**Computed density of states near the Fermi level and mean nearest-neighbour distance of crystals of space group P2/m**

For 9 crystals of space group P2/m, I calculated the density of states near the Fermi level and mean nearest-neighbour distance with r2SCAN+rVV10, using VASP 6.6.1. The values are collected below. The mean atomic mass is not a result of the calculations. It follows directly from the formula.

| crystal | mean atomic mass (u) | DOS within 0.2 eV of the Fermi level (states/eV per atom) | mean nearest-neighbour distance (Å) |
|---|---|---|---|
| TaPtTe2S2 | 115.89 | 0.610 | 2.54 |
| MoSnTe4 | 120.84 | 0.598 | 2.76 |
| MoSnSe4 | 88.42 | 0.517 | 2.57 |
| ReSnTe4 | 135.89 | 0.438 | 2.72 |
| VPtS4 | 62.38 | 0.421 | 2.38 |
| Ti2TaNbN4 | 53.20 | 0.419 | 2.13 |
| MoSnS4 | 57.15 | 0.388 | 2.44 |
| ZrVSe4 | 76.34 | 0.357 | 2.57 |
| TaW3 | 183.12 | 0.317 | 2.75 |

The largest mean nearest-neighbour distance in the table belongs to MoSnTe4 (2.76 Å), and the smallest to Ti2TaNbN4 (2.13 Å). As a rule, though not without exceptions, a higher mean atomic mass goes together with a larger mean nearest-neighbour distance in this table. One departure from the trend: TaPtTe2S2 has a higher mean atomic mass than ZrVSe4 (115.89 u versus 76.34 u), while its mean nearest-neighbour distance is smaller (2.54 Å versus 2.57 Å). Going down the group in the series MoSnS4 2.44 Å, MoSnSe4 2.57 Å, MoSnTe4 2.76 Å, the mean nearest-neighbour distance increases at every step.